# Crystals of space group I4/mmm: transverse speed of sound, minimum optical phonon frequency and lattice parameter a

The table below gives the transverse speed of sound, minimum optical phonon frequency and lattice parameter a of 6 crystals of space group I4/mmm, calculated with LDA in CP2K.

```json
[
  {"crystal": "Ge3Te2S", "transverse speed of sound (km/s)": 2.717, "min. optical phonon at Γ (cm⁻¹)": -133, "a (Å)": 4.0477},
  {"crystal": "SnPb2SeS2", "transverse speed of sound (km/s)": 2.153, "min. optical phonon at Γ (cm⁻¹)": 31, "a (Å)": 4.1225},
  {"crystal": "Ca4Bi2O", "transverse speed of sound (km/s)": 2.510, "min. optical phonon at Γ (cm⁻¹)": 62, "a (Å)": 4.6445},
  {"crystal": "Ca4Sb2O", "transverse speed of sound (km/s)": 3.063, "min. optical phonon at Γ (cm⁻¹)": 82, "a (Å)": 4.5985},
  {"crystal": "VCo2Si2", "transverse speed of sound (km/s)": 3.641, "min. optical phonon at Γ (cm⁻¹)": 135, "a (Å)": 3.4987},
  {"crystal": "MnSi2", "transverse speed of sound (km/s)": 4.965, "min. optical phonon at Γ (cm⁻¹)": 282, "a (Å)": 3.0498}
]
```

Taken as a whole, the table suggests that a higher minimum optical phonon frequency usually accompanies a higher transverse speed of sound. Ge3Te2S and SnPb2SeS2 illustrate an exception: the transverse speed of sound of Ge3Te2S (2.717 km/s) is higher than that of SnPb2SeS2 (2.153 km/s), but the minimum optical phonon frequency of Ge3Te2S (-133 cm⁻¹) is lower than that of SnPb2SeS2 (31 cm⁻¹). The transverse speed of sound ranges from 2.153 km/s for SnPb2SeS2 up to 4.965 km/s for MnSi2. Where the table shows a negative frequency, the mode is in fact imaginary. This means the structure in question is not stable in its present form.